**Calculated values of maximum zone-centre phonon frequency without LO shift, lattice parameter a and elastic constant C44 for crystals of space group F-43m that contain ruthenium**

For 7 crystals of space group F-43m that contain ruthenium I calculated the maximum zone-centre phonon frequency without LO shift, lattice parameter a and elastic constant C44 with SevenNet-0, running the calculations in SevenNet 0.13.0. The results are in the table that follows.

\begin{tabular}{lrrr}
\hline
crystal & max. phonon at Γ, no LO shift (cm⁻¹) & a (Å) & C44 (GPa) \\
\hline
TiNbRuMo & 147.55 & 6.33 & 26 \\
AlAgRhRu & 221.14 & 6.22 & 18 \\
AlCoAgRu & 232.03 & 6.14 & 5 \\
AlNiAgRu & 212.81 & 6.10 & 32 \\
TaMnAlRu & 305.24 & 6.10 & 74 \\
TiAlCoRu & 272.73 & 5.99 & 73 \\
AlCu2Ru & 277.21 & 5.90 & 58 \\
\hline
\end{tabular}

The largest lattice parameter a in the table belongs to TiNbRuMo, at 6.33 Å, and the smallest to AlCu2Ru, at 5.90 Å. As a tendency, the maximum zone-centre phonon frequency without LO shift falls as the lattice parameter a rises in this table. AlCoAgRu and AlNiAgRu go against this: with 6.14 Å against 6.10 Å, AlCoAgRu has the larger lattice parameter a, while its maximum zone-centre phonon frequency without LO shift (232.03 cm⁻¹) is higher than that of AlNiAgRu (212.81 cm⁻¹).